The table below lists the effective electron mass, formation energy, mean nearest-neighbour distance and density of 7 crystals of space group P-3m1, calculated with PBEsol in VASP 6.6.1.

\begin{tabular}{lrrrr}
\hline
crystal & electron mass (mₑ) & formation energy (eV/atom) & mean nearest-neighbour distance (Å) & density (g/cm³) \\
\hline
LaScO3 & 1.661 & -3.4177 & 2.215 & 5.730 \\
Sr2CaO3 & 0.513 & -2.8876 & 2.494 & 4.616 \\
YInCu2O4 & 0.472 & -1.8051 & 1.916 & 5.681 \\
AlGaAg2O4 & 0.398 & -1.6873 & 1.990 & 6.831 \\
Ca2NiPtO6 & 1.104 & -1.6118 & 1.997 & 5.923 \\
Cs3Sn2PbBr9 & 0.119 & -1.3727 & 3.126 & 4.437 \\
Cs2CdHgBr6 & 0.444 & -1.2702 & 2.986 & 5.154 \\
\hline
\end{tabular}

The density and the mean nearest-neighbour distance tend to move in opposite directions: where the density is higher, the mean nearest-neighbour distance is mostly smaller. The tendency does not hold for Ca2NiPtO6 and YInCu2O4. Although the density of Ca2NiPtO6 is higher (5.923 g/cm³, compared with 5.681 g/cm³), its mean nearest-neighbour distance of 1.997 Å is larger than the 1.916 Å of YInCu2O4. Of the crystals in the table, Cs3Sn2PbBr9 has the largest mean nearest-neighbour distance (3.126 Å) and YInCu2O4 the smallest (1.916 Å).